Calculations with r2SCAN+D3(BJ), run in VASP, provide the band gap and effective hole mass of the 9 crystals of three elements below.

| crystal | structure | band gap (eV) | hole mass (mₑ) |
|---|---|---|---|
| KNO3 | R3m | 3.52 | 3.4 |
| PHF2 | P2_12_12_1 | 3.40 | 1.2 |
| W5Se4S6 | Cm | 1.13 | 0.7 |
| Sb4Se3S3 | Pm | 1.09 | 0.9 |
| MoTeSe | Pnma | 0.96 | 1.2 |
| Sn3Se4S2 | P3m1 | 0.96 | 0.6 |
| GaIn3Se4 | Pm | 0.83 | 0.2 |
| Sb5As3Se12 | Pm | 0.76 | 0.8 |
| Bi3SbTe6 | Pm | 0.59 | 0.2 |

The band gap and the effective hole mass mostly rise together: a larger band gap usually comes with a larger effective hole mass. W5Se4S6 runs against this trend. Its band gap is larger than that of MoTeSe (1.13 eV against 0.96 eV), yet its effective hole mass is smaller (0.7 mₑ against 1.2 mₑ). Among the crystals that contain selenium, 6 in number, the band gap averages 0.95 eV. Among the rest it averages 2.50 eV. KNO3 shows the largest band gap in the table, at 3.52 eV, while Bi3SbTe6 shows the smallest band gap, at 0.59 eV.